This table holds the calculated shear modulus and bulk modulus of 13 crystals of two elements. The calculations were done in MACE 0.3.16 at the MACE-MPA-0 level. The mean atomic mass in the table is not a calculated result. It follows directly from the formula.

```
crystal   structure  mean atomic mass (u)  shear modulus (GPa)  bulk modulus (GPa)
TiO2         P3_221                  26.6                15.86                34.3
Si11Pb         P3m1                  43.0                36.36                77.8
Ni3Si    Cu3Au type                  51.0                96.77               210.1
CrNi3          Pmmn                  57.0               100.75               200.6
TiCu2        P6/mmm                  58.3                50.00               147.2
NiCu2      fluorite                  61.9                 6.54                98.0
Ga2Ge        I4/mcm                  70.7                 6.67                53.5
AuO2       fluorite                  76.3                59.92               214.5
Cd3As2         Ia-3                  97.4                11.96                43.5
PtSi           Pnma                 111.6                66.05               193.0
TaNb3         Pm-3n                 114.9                46.84               182.5
TaW6           C2/m                 183.4               139.43               354.1
HfIr3    Cu3Au type                 188.8               152.50               270.8
```

HfIr3 has the highest shear modulus of all entries (152.50 GPa), while NiCu2 has the lowest (6.54 GPa). Crystals with a higher bulk modulus mostly have a higher shear modulus as well. An exception: NiCu2 has a bulk modulus of 98.0 GPa and TiO2 one of 34.3 GPa, so the bulk modulus of NiCu2 is higher. Even so, the shear modulus of NiCu2 (6.54 GPa) is lower than that of TiO2 (15.86 GPa).